Crystals of two elements and their calculated elastic constant C11 and Young's modulus

The following table gives elastic constant C11 and Young's modulus for 12 crystals of two elements. The values were obtained from PET-OMAD-S calculations performed with UPET 0.3.1.

```
crystal  structure  C11 (GPa)  Young's modulus (GPa)
MgAg          R-3m     106.76                  61.90
GeO2      P4_12_12      40.80                  49.32
RhSn2     fluorite     150.88                  85.75
TiB2        P6/mmm     635.28                 555.11
TaNi3       I4/mmm     325.92                 276.78
V3Au         Pm-3n     339.51                 187.22
Si7C         P-4m2     189.20                 149.32
Si9Sn5         R3m     103.96                  79.31
SrGe2    CdI2 type      88.71                  66.20
Pt5Mo        P-62m     399.96                 214.95
AgMo3        Pm-3n     405.70                 204.64
SiAs2         Pa-3     146.74                 131.63
```

Among the crystals listed, TiB2 has the highest Young's modulus (555.11 GPa) and GeO2 the lowest (49.32 GPa). A higher Young's modulus is, for the most part, accompanied by a higher elastic constant C11. The tendency does not hold for TaNi3 compared with AgMo3. Although the Young's modulus of TaNi3 is higher, 276.78 GPa as opposed to 204.64 GPa, its elastic constant C11 of 325.92 GPa is lower than the 405.70 GPa of AgMo3.